### Calculated change in volume per atom and substitution energy of chlorine-doped crystals

The change in volume per atom and substitution energy of 18 chlorine-doped crystals are given in the table below. None of these values is measured: each was calculated with PBEsol in the unnamed code.

```
crystal,crystal structure,defect,change in volume (%),substitution energy (eV)
Al2O3,R-3c,"Cl-doped, cell of 40 atoms",5.6,9.194
Ca3SiO5,R3m,"Cl-doped, cell of 27 atoms",5.6,4.769
BP,wurtzite,"Cl-doped, cell of 72 atoms",0.7,4.560
TiO2,Pbcn,"Cl-doped, cell of 24 atoms",5.6,3.744
MgSb2O6,P4_2/mnm,"Cl-doped, cell of 36 atoms",4.9,3.728
Ca2GeO4,P2_1/c,"Cl-doped, cell of 28 atoms",5.3,3.559
ZrTiPb2O6,P4mm,"Cl-doped, cell of 30 atoms",7.8,3.205
BaSrTi2O6,R3m,"Cl-doped, cell of 30 atoms",3.7,2.971
ScIn2Cu3O6,C2/m,"Cl-doped, cell of 36 atoms",2.9,2.896
Zr2CN,R-3m,"Cl-doped, cell of 28 atoms",3.2,2.859
Hf2TiVO8,Pm,"Cl-doped, cell of 24 atoms",-1.2,2.537
NbVO5,Cc,"Cl-doped, cell of 28 atoms",4.0,1.922
CoSbS,P2_13,"Cl-doped, cell of 48 atoms",0.5,1.048
CuAsS,Pnma,"Cl-doped, cell of 24 atoms",1.7,0.408
Mg2GaCuSe4,I-42m,"Cl-doped, cell of 40 atoms",0.9,0.380
Mg2Zn3Te5,R3m,"Cl-doped, cell of 40 atoms",-0.4,0.160
PdTe2,CdI2 type,"Cl-doped, cell of 54 atoms",-0.3,-0.056
Sn4Pb2Se3S3,Pm,"Cl-doped, cell of 24 atoms",0.9,-0.088
```

The change in volume per atom ranges from -1.2 % for Cl-doped Hf2TiVO8 up to 7.8 % for Cl-doped ZrTiPb2O6. The data suggest that the change in volume per atom tends to increase with the substitution energy, even if not every crystal follows this. One exception concerns Cl-doped BP and Cl-doped NbVO5. The substitution energy is higher for Cl-doped BP (4.560 eV) than for Cl-doped NbVO5 (1.922 eV), while the change in volume per atom of Cl-doped BP, at 0.7 %, is smaller than that of Cl-doped NbVO5, at 4.0 %. Likewise, Cl-doped Hf2TiVO8 has a higher substitution energy than Cl-doped Sn4Pb2Se3S3 (2.537 eV and -0.088 eV respectively), but the change in volume per atom of Cl-doped Hf2TiVO8 is smaller, with -1.2 % against 0.9 %. All defects considered here are neutral, and the energies refer to exchanging atoms with the pure elements.